Listed are 8 crystals that contain palladium together with their volume per atom and elastic constant C13. The values were calculated in the unnamed code with PBEsol. The mean atomic mass in the table is not a result of the calculations but follows directly from the chemical formula.

```
crystal      structure  volume per atom (Å³)  mean atomic mass (u)  C13 (GPa)
CaPd5           P6/mmm                 17.49                    95         94
LuPd4P2       P4_2/mnm                 15.39                    95        166
ZnNiPd2         P4/mmm                 13.08                    84        169
GaPd5P          P4/mmm                 14.46                    90        136
Au2PdPt          P-6m2                 15.89                   174        147
In4CoPd         P4/mmm                 20.17                   104         75
InPd3           I4/mmm                 15.64                   109        158
Zr3Al3PdRh2      P-62m                 16.98                    74        146
```

Taken as a whole, the data suggest that a higher elastic constant C13 is usually accompanied by a smaller volume per atom. Au2PdPt and GaPd5P illustrate that the relation is not strict: Au2PdPt has the higher elastic constant C13 of the two (147 GPa against 136 GPa), yet the larger volume per atom (15.89 Å³ against 14.46 Å³). At the upper end of the elastic constant C13 values stands ZnNiPd2, with 169 GPa. At the lower end stands In4CoPd, with 75 GPa.